We look at the density of states near the Fermi level and work function of 14 films with (11-20) faces. The numbers are calculated, not measured. The method is PBEsol, and the program is CP2K. These calculations use structures that were relaxed with PBE.

| crystal | crystal structure | film | DOS within 0.2 eV of the Fermi level (states/eV per atom) | work function (eV) |
|---|---|---|---|---|
| IrRu(11-20) | WC type | 9.6 Å | 1.41 | 4.9 |
| Nb2C(11-20) | CdI2 type | 4.7 Å | 0.85 | 3.6 |
| TaWN2(11-20) | P-6m2 | 4.4 Å | 0.84 | 4.1 |
| Mo2N(11-20) | R-3m | 4.4 Å | 0.77 | 4.1 |
| Ga3CoCu(11-20) | P3m1 | 4.1 Å | 0.66 | 4.7 |
| MnCrTe2(11-20) | R3m | 4.4 Å | 0.58 | 4.6 |
| WMoN2(11-20) | P3m1 | 8.8 Å | 0.56 | 4.4 |
| ZrHfN2(11-20) | P-6m2 | 6.3 Å | 0.56 | 3.8 |
| TaW2MoN4(11-20) | P3m1 | 5.8 Å | 0.53 | 4.3 |
| CuAuSn2(11-20) | P-3m1 | 8.6 Å | 0.47 | 4.6 |
| ZnCuSeS(11-20) | P3m1 | 7.6 Å | 0.45 | 5.7 |
| HfNb2VC4(11-20) | R3m | 7.9 Å | 0.41 | 3.9 |
| InBP2(11-20) | P3m1 | 5.5 Å | 0.33 | 5.1 |
| Li2ZnSi3(11-20) | P3m1 | 8.1 Å | 0.27 | 4.2 |

For these crystals, the work function and the density of states near the Fermi level appear unrelated. Consider the 3 crystals that contain copper. Their work function averages 5.0 eV. For all other crystals, the average is 4.3 eV.